Maximum atomic spin moment, density of states near the Fermi level and degree of spin polarisation near the Fermi level of crystals that contain cobalt

Here we give the maximum atomic spin moment, density of states near the Fermi level and degree of spin polarisation near the Fermi level of 10 crystals that contain cobalt. The values come from revTPSS calculations in VASP 6.6.1. Before these calculations, all structures had been relaxed with PBEsol. The mean atomic mass comes from the formula alone, not from the calculations.

| crystal | max. spin moment of an atom (μB) | DOS within 0.2 eV of the Fermi level (states/eV per atom) | mean atomic mass (u) | degree of spin polarisation (%) |
|---|---|---|---|---|
| Al5CoCuIrRu2 (Pm) | 0.372 | 0.29 | 65.17 | 0.9 |
| Al5CoCuPt2Ir (Pm) | 0.628 | 0.31 | 83.98 | 2.1 |
| Fe3CoNi (R3m) | 2.474 | 1.08 | 57.03 | 46.5 |
| Co2NiRh (P3m1) | 1.773 | 0.99 | 69.87 | 47.3 |
| MnCoB2 (P2_1/m) | 1.623 | 0.58 | 33.87 | 56.6 |
| FeCo2Pd2 (R3m) | 2.771 | 0.93 | 77.31 | 62.1 |
| Co2PdPt (Pmmm) | 1.911 | 0.95 | 104.84 | 63.8 |
| CdCoO3 (P4/mmm) | 1.718 | 0.48 | 43.87 | 67.1 |
| FeCoB2 (P2_1/m) | 1.090 | 0.59 | 34.10 | 68.1 |
| Mn5Co4Pd (P4/mmm) | 3.412 | 0.66 | 61.68 | 77.3 |

Mn5Co4Pd has the largest maximum atomic spin moment in the table, 3.412 μB. Al5CoCuIrRu2 has the smallest, 0.372 μB. In most cases, a crystal with a higher density of states near the Fermi level also has a larger maximum atomic spin moment. This is a tendency, not a law. Mn5Co4Pd and Co2NiRh are a counterexample. With 0.99 states/eV per atom against 0.66 states/eV per atom, Co2NiRh has the higher density of states near the Fermi level. But its maximum atomic spin moment is smaller: 1.773 μB, against 3.412 μB for Mn5Co4Pd.